A table of electron affinity and ionisation energy for sheets that contain cadmium

This table lists the electron affinity and ionisation energy of 7 sheets that contain cadmium. All values were calculated with LDA in GPAW 26.7.0. The crystal structures were relaxed beforehand, with PBE+D3(BJ).

```
crystal,form,electron affinity (eV),ionisation energy (eV)
CdCl2,"parallel, Cl over Cl",4.53,8.214
MgCdCl4,3 layers,4.45,8.234
ZnCd2Cl6,2 layers,4.49,8.155
CdPbI4,single layer,3.77,6.122
CdPb3O4,single layer,2.81,4.252
CdI2,"parallel, I over a deeper I",4.00,6.332
ZnCdCl4,2 layers,4.37,8.089
```

Which crystal has the largest electron affinity? It is CdCl2, at 4.53 eV. The smallest belongs to CdPb3O4, at 2.81 eV. A rough rule holds in this set. A higher ionisation energy tends to come with a larger electron affinity. Treat it as a tendency only. Not every pair follows the trend. For MgCdCl4 the ionisation energy is 8.234 eV and the electron affinity is 4.45 eV. For CdCl2 they are 8.214 eV and 4.53 eV. So MgCdCl4 has the higher ionisation energy, but its electron affinity is smaller. In this table, 4 crystals contain chlorine. Their mean electron affinity is 4.46 eV. The remaining crystals average 3.53 eV.